## A table of minimum direct gaps for crystals of four elements

The table below collects the minimum direct gaps for 7 crystals of four elements, computed with RPBE in SIESTA. For the structures, we used ones already relaxed with PBE+D3(BJ), a separate method from the one used here. Unlike the other columns, the mean atomic mass follows from the formula alone.

```
crystal    structure  mean atomic mass (u)  minimum direct gap (eV)
AgBiTeSe         R3m                   131                     1.05
LuAgTeSe         R3m                   122                     1.88
SnPbSbP          R3m                   120                     0.85
LaAgTeSe         R3m                   113                     1.81
YAgTeSe          R3m                   101                     1.78
Li2Be2SeC       P4mm                    20                     1.89
Li2Be2CS        P4mm                    13                     2.15
```

Most of the time, the crystal with the higher mean atomic mass is the one with the smaller minimum direct gap. Take LuAgTeSe and YAgTeSe, though. The mean atomic mass of LuAgTeSe is higher, 122 u to 101 u, but its minimum direct gap, at 1.88 eV, is larger than the 1.78 eV of YAgTeSe. Nothing in the table has a minimum direct gap above that of Li2Be2CS, 2.15 eV, or below that of SnPbSbP, 0.85 eV.